Crystals of the NiAs type: densities of states near the Fermi level

Calculations with WC in FLEUR gave the densities of states near the Fermi level listed here. The table holds 16 crystals of the NiAs type. Before these calculations, the structures had been relaxed with r2SCAN. The mean atomic mass does not depend on the method. It follows from the formula.

| crystal | DOS within 0.2 eV of the Fermi level (states/eV per atom) | mean atomic mass (u) |
|---|---|---|
| BP | 0.269 | 20.89 |
| AlP | 0.162 | 28.98 |
| VN | 0.519 | 32.47 |
| TcN | 0.640 | 55.50 |
| CoCu | 0.946 | 61.24 |
| NiAs | 0.555 | 66.81 |
| CoAs | 0.643 | 66.93 |
| NiSe | 0.646 | 68.83 |
| CoRu | 1.404 | 80.00 |
| CrTe | 0.493 | 89.80 |
| CoTe | 0.819 | 93.27 |
| CdSe | 0.030 | 95.69 |
| HfN | 0.353 | 96.25 |
| PdSn | 0.482 | 112.56 |
| IrAs | 0.547 | 133.57 |
| PtSn | 0.379 | 156.90 |

Knowing the density of states near the Fermi level of a crystal here does not help to guess its mean atomic mass. Compare NiAs and IrAs. The density of states near the Fermi level is almost equal (0.555 states/eV per atom, 0.547 states/eV per atom). The mean atomic mass is not (66.81 u, 133.57 u). Consider the 4 crystals that contain cobalt. On average their density of states near the Fermi level is 0.953 states/eV per atom. The remaining crystals average 0.423 states/eV per atom. The highest density of states near the Fermi level in the table belongs to CoRu. The lowest belongs to CdSe.